Listed here are 6 sheets that contain sulfur and their electron affinity and ionisation energy, each value calculated by GPAW 26.7.0 with revPBE. Relaxation of the structures was done earlier, with PBE+D3(BJ).

| crystal | form | electron affinity (eV) | ionisation energy (eV) |
|---|---|---|---|
| MoS2 | 2 layers | 4.123 | 5.35 |
| ZrSeS | 2 layers | 5.671 | 6.29 |
| ZrHf3S8 | single layer | 5.098 | 6.29 |
| PtSeS | 4 layers | 4.356 | 4.39 |
| ZrSnS4 | single layer | 6.196 | 6.43 |
| Hf2TiSnS8 | single layer | 5.638 | 6.24 |

The highest ionisation energy belongs to ZrSnS4 (6.43 eV), the lowest ionisation energy to PtSeS (4.39 eV). A larger electron affinity generally goes with a higher ionisation energy here, though not in every case. One exception: the electron affinity of PtSeS is larger than that of MoS2, 4.356 eV against 4.123 eV, yet its ionisation energy, 4.39 eV, is lower than 5.35 eV. Ionisation energy averages 6.34 eV over the 3 crystals that contain zirconium and 5.33 eV over the remaining ones.